You'll find 6 films that contain oxygen listed below together with their band gap, ionisation energy and electron affinity, each calculated with AM05 using SIESTA. These calculations start from structures relaxed earlier with HSE06.

| crystal | crystal structure | film | band gap (eV) | ionisation energy (eV) | electron affinity (eV) |
|---|---|---|---|---|---|
| LaZnPO(101) | P4/nmm | 7.3 Å | 1.2 | 2.9 | 1.621 |
| YVO4(101) | I4_1/a | 4.6 Å | 3.5 | 6.7 | 3.162 |
| CaMoO4(101) | I4_1/a | 9.5 Å | 3.8 | 5.8 | 2.043 |
| GeO2(10-11) | P3_121 | 6.9 Å | 1.8 | 7.5 | 5.697 |
| AlAgO2(10-10) | P6_3/mmc | 10.0 Å | 1.2 | 5.3 | 4.025 |
| Sr3SiO(001) | Pnma | 3.5 Å | 0.3 | 1.3 | 1.000 |

If you compare two crystals, the one with the higher ionisation energy usually has the larger band gap as well. There are exceptions, such as GeO2(10-11) compared with CaMoO4(101). The ionisation energy is higher for GeO2(10-11), at 7.5 eV rather than 5.8 eV, and yet the band gap is smaller, at 1.8 eV rather than 3.8 eV. The band gap ranges from 0.3 eV for Sr3SiO(001) up to 3.8 eV for CaMoO4(101).